Crystals that contain vanadium: maximum zone-centre phonon frequency without LO shift, transverse speed of sound, elastic constant C12 and Young's modulus

All 12 crystals that contain vanadium in the table were run with MACE-MPA-0 in MACE 0.3.16, and the columns give maximum zone-centre phonon frequency without LO shift, transverse speed of sound, elastic constant C12 and Young's modulus.

```
crystal,"max. phonon at Γ, no LO shift (cm⁻¹)",transverse speed of sound (km/s),C12 (GPa),Young's modulus (GPa)
Hf2VNi (P4/mmm),194.1,2.1,84,129
VSi4C5 (R3m),829.8,5.6,122,272
V7Ru (I4/mmm),279.1,3.1,198,182
V2SiS2N2 (P-6m2),639.4,3.9,133,177
Li2VSe2 (P-4m2),336.4,1.9,17,33
V7Mn (I4/mmm),299.8,3.0,191,160
VIrRuGe (P4mm),211.6,2.3,142,187
VAlCo2 (Heusler),331.6,2.7,191,138
V4Pd5 (I4/mmm),231.0,2.5,104,159
HfVO4 (R-3m),559.3,3.3,189,240
YVNi2Sn2 (R3m),244.0,2.3,64,96
TiVSiC (R3m),521.4,3.9,121,188
```

VSi4C5 has the highest transverse speed of sound here (5.6 km/s), and Li2VSe2 the lowest (1.9 km/s). Crystals with a higher Young's modulus mostly have a higher transverse speed of sound as well, though not in every case. Against the tendency, VIrRuGe and V7Mn stand the other way round in transverse speed of sound: VIrRuGe has the higher Young's modulus (187 GPa vs. 160 GPa), but a transverse speed of sound of 2.3 km/s, which is lower than 3.0 km/s.